Band gaps of crystals that contain potassium

Table entries give the band gaps for 9 crystals that contain potassium. These values come from PW91 calculations carried out in SIESTA 5.4.2. Before these calculations, all structures were relaxed with PBE. Unlike the other columns, the mean atomic mass comes from the formula alone.

| crystal | mean atomic mass (u) | band gap (eV) |
|---|---|---|
| K3Au3Sb2 (R-3m) | 119.0 | 1.16 |
| CsKTe3 (Cmc2_1) | 111.0 | 0.42 |
| KBa4Sb3O (I4/mcm) | 107.7 | 1.09 |
| KNaPt4Se3S3 (Cm) | 98.0 | 1.00 |
| KCrSe2 (R-3m) | 62.3 | 0.91 |
| K2TaNbO6 (P-31c) | 44.8 | 3.70 |
| K2NaMoF6 (Fm-3m) | 31.1 | 2.16 |
| K2NaCrF6 (Fm-3m) | 26.7 | 2.34 |
| KAlF4 (I-4m2) | 23.7 | 6.40 |

The band gap ranges from 0.42 eV for CsKTe3 to 6.40 eV for KAlF4. The table shows a tendency for the band gap to decrease as the mean atomic mass increases.

K3Au3Sb2 and KCrSe2 run against this tendency. K3Au3Sb2 has the higher mean atomic mass (119.0 u against 62.3 u), yet its band gap is larger (1.16 eV against 0.91 eV). A mean band gap of 3.63 eV is found for the 3 crystals that contain fluorine. The rest of the table gives a mean of 1.38 eV.